The table lists electron affinity, minimum direct gap and ionisation energy for 10 films that contain tellurium. All values were calculated with RPBE in SIESTA 5.4.2. Prior to these calculations, all structures had been relaxed with PBE.

| crystal | crystal structure | film | electron affinity (eV) | minimum direct gap (eV) | ionisation energy (eV) |
|---|---|---|---|---|---|
| Mg2Cd2TeSe3(11-20) | P3m1 | 4.4 Å | 3.1 | 2.84 | 5.938 |
| Mg2ZnHgTe4(11-20) | R3m | 6.9 Å | 3.3 | 1.91 | 5.258 |
| La2ZnP2Te(11-20) | P-6m2 | 4.6 Å | 3.3 | 1.42 | 4.584 |
| Mg3Cd3Te2SeS3(10-10) | P31m | 6.5 Å | 3.3 | 2.40 | 5.700 |
| GaCuTeSe(010) | Cc | 12.5 Å | 3.7 | 0.99 | 4.728 |
| TlBiTe2(10-10) | R-3m | 6.6 Å | 4.0 | 0.20 | 4.193 |
| MgZn4Te5(11-20) | R3m | 8.8 Å | 3.1 | 2.21 | 5.295 |
| CdPbTe2(11-20) | R-3m | 4.5 Å | 3.6 | 1.61 | 4.744 |
| Mg2Zn2HgTe5(11-20) | R3m | 9.1 Å | 3.5 | 1.85 | 5.356 |
| Ag2Te(001) | P2_1/c | 7.7 Å | 3.6 | 0.76 | 4.255 |

A tendency is seen: as the ionisation energy rises, the minimum direct gap mostly rises with it. Compare GaCuTeSe(010) (ionisation energy 4.728 eV, minimum direct gap 0.99 eV) with La2ZnP2Te(11-20) (ionisation energy 4.584 eV, minimum direct gap 1.42 eV). GaCuTeSe(010) has the higher ionisation energy, yet the smaller minimum direct gap. Averaged over the 5 crystals that contain magnesium, the minimum direct gap is 2.24 eV. Over the remaining crystals it is 1.00 eV.